Calculated mean nearest-neighbour distance and surface energy of films with (11-20) faces that contain carbon

This section turns to 11 films with (11-20) faces that contain carbon, whose mean nearest-neighbour distance and surface energy were computed with PET-OMAD-S as implemented in UPET 0.3.1 and are listed in the table that follows.

| crystal | crystal structure | film | mean nearest-neighbour distance (Å) | surface energy (J/m²) |
|---|---|---|---|---|
| ZrWC2(11-20) | P-6m2 | 4.6 Å | 2.084 | 2.68 |
| WSiC2(11-20) | R3m | 4.6 Å | 1.868 | 2.26 |
| Nb4PC2S(11-20) | P-6m2 | 8.3 Å | 2.230 | 2.31 |
| NbSiC2(11-20) | P6_3mc | 8.0 Å | 1.903 | 1.86 |
| HfSiC2(11-20) | R3m | 4.9 Å | 1.923 | 1.74 |
| MoSi3C4(11-20) | P3m1 | 4.7 Å | 1.833 | 2.37 |
| Si3SnC4(11-20) | R3m | 4.8 Å | 1.854 | 2.35 |
| VTlC2(11-20) | R3m | 5.2 Å | 1.915 | 1.41 |
| TaNbCN(11-20) | P3m1 | 9.0 Å | 2.117 | 3.19 |
| Ti2C(11-20) | R-3m | 6.1 Å | 2.032 | 2.91 |
| GeSnPbC(11-20) | P3m1 | 8.1 Å | 2.292 | 0.56 |

Within this set, GeSnPbC(11-20) has the largest mean nearest-neighbour distance, at 2.292 Å, whereas MoSi3C4(11-20) has the smallest mean nearest-neighbour distance, at 1.833 Å. For the crystals considered here, knowing the surface energy says little about the mean nearest-neighbour distance, as no consistent relation between them can be seen.